**Results for crystals of space group Pm: effective electron mass and formation energy**

The effective electron mass and formation energy shown here for 14 crystals of space group Pm come from PBE calculations run in GPAW. Unlike the other columns, the mean atomic mass is simply worked out from each formula.

```
crystal	electron mass (mₑ)	mean atomic mass (u)	formation energy (eV/atom)
Li2SbH2Cl	0.09	28.85	-0.551
MgZn2CdTe3Se	0.10	91.16	-0.609
MgZn2CdSe4	0.11	72.92	-0.806
BiSb3Te4Se2	0.13	124.26	-0.184
Hg2Pb2Se3S	0.14	135.57	-0.344
Ge2SnN4	0.18	45.71	0.183
Al2In2CdHgO8	0.18	51.76	-1.720
MgZn2CdSn2O8	0.21	45.21	-1.595
Mg4TeSe2S	0.21	51.85	-1.184
Si2GeSn3N8	0.23	42.64	-0.067
K4Si7Sn5P12	0.45	47.08	-0.238
KScHfSnO6	0.45	47.72	-2.508
K4Si9Sn3P12	0.47	40.61	-0.237
ZrSi5N8	1.12	24.55	-0.955
```

At 0.183 eV/atom, the formation energy of Ge2SnN4 is the highest formation energy here. The lowest formation energy is that of KScHfSnO6, at −2.508 eV/atom. For this set, the formation energy and the effective electron mass look largely unrelated. For the 3 crystals that contain oxygen, the mean formation energy comes to −1.941 eV/atom. The remaining crystals average −0.454 eV/atom. Not all of these crystals are necessarily possible to make. Calculations of this kind can't tell, and some of them exist only on paper.